# Density and volume per atom of crystals of two elements

Calculations with PBE+SOC in VASP 6.6.1 provide the density and volume per atom of the 12 crystals of two elements shown in the table below. The mean atomic mass given in the table is not a result of the calculations but follows directly from the formula.

| crystal | density (g/cm³) | volume per atom (Å³) | mean atomic mass (u) |
|---|---|---|---|
| TaN (rock salt) | 15.0 | 10.82 | 97.5 |
| TaN (WC type) | 14.8 | 10.92 | 97.5 |
| NbIr (P4/mmm) | 14.7 | 16.08 | 142.6 |
| AgCl (rock salt) | 5.4 | 22.01 | 71.7 |
| SrAl3 (Cu3Au type) | 3.1 | 22.38 | 42.1 |
| InAs (rock salt) | 6.6 | 23.82 | 94.9 |
| AgBr (rock salt) | 6.3 | 24.94 | 93.9 |
| HgTe (rock salt) | 9.4 | 29.01 | 164.1 |
| CdTe (zinc blende) | 5.5 | 36.25 | 120.0 |
| RbBr (CsCl type) | 3.7 | 37.04 | 82.7 |
| CsH (P6_3/mmc) | 2.8 | 39.20 | 67.0 |
| CsBr (CsCl type) | 4.2 | 42.28 | 106.4 |

The volume per atom ranges from 10.82 Å³ for TaN (rock salt) to 42.28 Å³ for CsBr. As a rule, though with some exceptions, the crystals with a larger volume per atom are those with a lower density. HgTe departs from this trend. Its volume per atom is larger than that of AgCl (29.01 Å³ against 22.01 Å³), yet its density is higher (9.4 g/cm³ against 5.4 g/cm³). The greater density of HgTe relative to AgCl, despite its larger volume per atom, follows from its mean atomic mass of 164.1 u, compared with 71.7 u. Density being mean atomic mass over volume per atom, no further explanation is required. The 3 crystals that contain bromine have a mean volume per atom of 34.75 Å³, compared with 23.39 Å³ for the remainder.